Crystals that contain oxygen: calculated minimum direct gap and effective hole mass

The table below lists the minimum direct gap and effective hole mass of 9 crystals that contain oxygen, which I calculated with PBE in SIESTA. Unlike the calculated columns, the mean atomic mass needs nothing beyond the formula.

| crystal | mean atomic mass (u) | minimum direct gap (eV) | hole mass (mₑ) |
|---|---|---|---|
| SrZrAl6O12 (C2) | 27 | 3.2 | 2.62 |
| SrTiAl2O6 (Imm2) | 29 | 2.1 | 1.25 |
| Li2NbBiO6 (R-3) | 41 | 1.2 | 2.71 |
| CaRh2O4 (spinel) | 44 | 1.4 | 2.32 |
| La2ScAlO6 (P4/mmm) | 45 | 2.9 | 0.77 |
| Na2TiPbO4 (I-4m2) | 46 | 1.3 | 0.82 |
| LaLuAl2O6 (P4/mmm) | 46 | 3.7 | 1.51 |
| LiAg3O2 (Ibam) | 60 | 0.7 | 0.58 |
| Hf2S3O (P2_1) | 78 | 1.6 | 0.57 |

Sorting the table by mean atomic mass puts most crystals in roughly the reverse order by effective hole mass, so a higher mean atomic mass usually means a smaller effective hole mass. An example against the trend: CaRh2O4 has a higher mean atomic mass than SrTiAl2O6, 44 u compared with 29 u, and still a larger effective hole mass, 2.32 mₑ compared with 1.25 mₑ.